## Results for crystals of space group I4mm: maximum zone-centre phonon frequency without LO shift, density, mean nearest-neighbour distance and formation energy

The following table holds the maximum zone-centre phonon frequency without LO shift, density, mean nearest-neighbour distance and formation energy of 15 crystals of space group I4mm. All values come from calculations with PET-OMat-S in UPET.

| crystal | max. phonon at Γ, no LO shift (cm⁻¹) | density (g/cm³) | mean nearest-neighbour distance (Å) | formation energy (eV/atom) |
|---|---|---|---|---|
| GaIn4As4P | 229 | 6.265 | 2.7090 | −0.006 |
| PdWSi | 301 | 12.190 | 2.5618 | −0.015 |
| Ge4SnTe2S3 | 281 | 4.919 | 2.6504 | −0.134 |
| AlCuRu | 295 | 8.021 | 2.5547 | −0.177 |
| SrZn3Ga | 170 | 5.620 | 2.7501 | −0.287 |
| SnPb4Se2S3 | 200 | 7.146 | 2.9375 | −0.527 |
| CaGaNi2Si | 359 | 5.233 | 2.4746 | −0.535 |
| LaNi2SiBi | 333 | 8.400 | 2.5350 | −0.542 |
| MgPb2Te2Se | 198 | 6.932 | 2.9700 | −0.575 |
| TaCrN2 | 582 | 9.541 | 2.0744 | −0.585 |
| Ca3CrReSe7 | 273 | 4.949 | 2.6127 | −0.805 |
| HfTaNbN3 | 595 | 12.157 | 2.1820 | −1.260 |
| Ti2Nb2VN5 | 653 | 6.592 | 2.1153 | −1.272 |
| Ti3NbMoN5 | 620 | 6.653 | 2.1175 | −1.282 |
| Hf4Ti3C3N4 | 625 | 9.993 | 2.1721 | −1.427 |

GaIn4As4P has the highest formation energy in the table (−0.006 eV/atom), and Hf4Ti3C3N4 has the lowest formation energy (−1.427 eV/atom). Crystals with a higher formation energy mostly have a lower maximum zone-centre phonon frequency without LO shift. A case that does not fit is the comparison of PdWSi (formation energy −0.015 eV/atom, maximum zone-centre phonon frequency without LO shift 301 cm⁻¹) with MgPb2Te2Se (formation energy −0.575 eV/atom, maximum zone-centre phonon frequency without LO shift 198 cm⁻¹), where the higher formation energy is accompanied by a higher maximum zone-centre phonon frequency without LO shift. MgPb2Te2Se and TaCrN2 have nearly the same formation energy (−0.575 eV/atom and −0.585 eV/atom), but clearly different values of the maximum zone-centre phonon frequency without LO shift (198 cm⁻¹ and 582 cm⁻¹).